For 9 crystals of space group R-3m, the densities of states near the Fermi level were calculated with WC using FLEUR. The results are collected in the following table. The geometries were not relaxed in these calculations but taken from an earlier relaxation with PBEsol. The mean atomic mass listed in the table is not a calculated result. It follows directly from the chemical formula.

```
crystal     DOS within 0.2 eV of the Fermi level (states/eV per atom)  mean atomic mass (u)
Zr4C3N                                                           0.17                  51.9
AgBiTe2                                                          0.20                 143.0
Sc2Nb2CN3                                                        0.32                  41.2
Sr2InTlCd4                                                       0.40                 118.0
Zr2Hf2VN5                                                        0.41                  66.0
ZrVN2                                                            0.48                  42.5
LuYAg6                                                           0.55                 113.9
Y4Te2Se                                                          0.90                  98.5
Sc4Te2Se                                                         0.98                  73.4
```

The table does not suggest any clear connection between the mean atomic mass and the density of states near the Fermi level. Taking the 3 crystals that contain tellurium as a group gives a mean density of states near the Fermi level of 0.69 states/eV per atom, compared with 0.39 states/eV per atom for the rest of the table. Sc4Te2Se shows the highest density of states near the Fermi level, 0.98 states/eV per atom, whereas Zr4C3N shows the lowest, 0.17 states/eV per atom.